## Density, volume per atom and formation energy across crystals of space group Pm

Calculations with PBE+D3(BJ) in Quantum ESPRESSO 7.5 gave the density, volume per atom and formation energy listed here. The table holds 18 crystals of space group Pm.

```
crystal        density (g/cm³)  volume per atom (Å³)  formation energy (eV/atom)
Bi3SbTe6                  7.62                 32.98                     −0.2005
Bi2Sb2Te3Se3              7.13                 29.86                     −0.2458
BiSb3Te6                  6.98                 31.87                     −0.1503
Bi2Sb2Te2Se3S             6.95                 28.33                     −0.3010
Bi2Sb6Te10SeS             6.87                 30.63                     −0.1837
InBiSb6Te12               6.82                 31.49                     −0.1501
BiSb3Te2Se4               6.69                 28.41                     −0.2194
Bi4S4I3Cl                 6.63                 28.80                     −0.6779
Bi4S4ICl3                 6.25                 26.53                     −0.7517
Bi4SeS3Cl4                6.17                 25.85                     −0.7779
Sb2As2Te3Se3              6.10                 27.59                     −0.0732
Sb4TeSeS2I4               5.68                 30.82                     −0.4734
GaInTeSe                  5.51                 29.45                     −0.3703
In4Te2SeS                 5.40                 31.75                     −0.3836
AlGaIn2Te2Se2             5.20                 29.50                     −0.3763
Sb2AsPO8                  4.64                 14.23                     −1.5548
Al4Se3S                   3.29                 23.76                     −0.7164
Al3B5N8                   2.63                  9.74                     −0.8549
```

The formation energy ranges from −1.5548 eV/atom for Sb2AsPO8 to −0.0732 eV/atom for Sb2As2Te3Se3. Crystals with a higher formation energy mostly have a higher density as well.

The tendency does not hold for Sb2As2Te3Se3 and Bi2Sb2Te2Se3S. The formation energy is −0.0732 eV/atom for Sb2As2Te3Se3 and −0.3010 eV/atom for Bi2Sb2Te2Se3S. The density is 6.10 g/cm³ for Sb2As2Te3Se3 and 6.95 g/cm³ for Bi2Sb2Te2Se3S, so lower for Sb2As2Te3Se3. The mean formation energy is −0.2606 eV/atom for the 12 crystals that contain tellurium, and −0.8889 eV/atom for the others.